The table below lists the Fermi velocity, density, density of states near the Fermi level and volume per atom of 8 crystals that contain indium, which I calculated with rev-vdW-DF2 in CP2K 2026.2.

| crystal | structure | mean Fermi velocity (×10⁵ m/s) | density (g/cm³) | DOS within 0.2 eV of the Fermi level (states/eV per atom) | volume per atom (Å³) |
|---|---|---|---|---|---|
| Li2InRh | F-43m | 7.39 | 6.13 | 0.368 | 15.693 |
| In2PN | R-3m | 6.63 | 6.64 | 0.310 | 17.161 |
| NaInO | P4/mmm | 5.57 | 4.94 | 0.229 | 17.240 |
| LiIn2Rh | Heusler | 8.51 | 8.12 | 0.396 | 17.354 |
| ScInPd2 | Heusler | 6.41 | 8.79 | 0.508 | 17.595 |
| ZnIn2Ag | Heusler | 13.98 | 7.68 | 0.397 | 21.766 |
| Ca2GaIn | Amm2 | 5.64 | 3.98 | 0.474 | 27.639 |
| InSn | Cmme | 10.16 | 6.77 | 0.485 | 28.653 |

The smallest volume per atom belonged to Li2InRh (15.693 Å³) and the largest volume per atom to InSn (28.653 Å³). Crystals with a larger volume per atom mostly had a higher density of states near the Fermi level as well. This did not hold for NaInO compared with Li2InRh. With a larger volume per atom of 17.240 Å³ against 15.693 Å³, NaInO still had a lower density of states near the Fermi level, 0.229 states/eV per atom against 0.368 states/eV per atom.